The table gives longitudinal speed of sound, shear modulus and elastic constant C13 of 13 crystals of space group P3m1 that contain carbon. These are calculated values, obtained with GFN1-xTB in tblite 0.8.0.

| crystal | longitudinal speed of sound (km/s) | shear modulus (GPa) | C13 (GPa) |
|---|---|---|---|
| Ge5PbC6 | 6.414 | 95.38 | 69.09 |
| Si5PbC6 | 8.427 | 116.94 | 77.83 |
| ZrSi3Ge3C | 5.601 | 28.93 | 47.47 |
| NbSi5C6 | 9.337 | 99.67 | 83.77 |
| Ge5Sn2C | 4.056 | 14.87 | 48.06 |
| SiC7 | 15.502 | 317.68 | 153.14 |
| Si7SnC8 | 9.984 | 125.90 | 81.82 |
| TaSi5C6 | 8.336 | 101.51 | 88.73 |
| Si3Ge3PbC | 5.124 | 36.83 | 46.56 |
| SiC2 | 12.220 | 155.72 | 143.25 |
| TaSi3Ge2C2 | 5.039 | 27.31 | 100.85 |
| Si2Ge3C | 5.607 | 25.81 | 57.10 |
| Si5SnC6 | 9.617 | 124.34 | 82.39 |

Sorting by shear modulus roughly sorts by longitudinal speed of sound too. A higher shear modulus mostly means a higher longitudinal speed of sound. An exception: Si3Ge3PbC has a higher shear modulus than Si2Ge3C (36.83 GPa, 25.81 GPa), but a lower longitudinal speed of sound (5.124 km/s, 5.607 km/s).

SiC7 has the highest shear modulus in the table, at 317.68 GPa. Ge5Sn2C has the lowest, at 14.87 GPa. For crystals that contain germanium (6 of them), the average shear modulus is 38.19 GPa. For the others it is 148.82 GPa.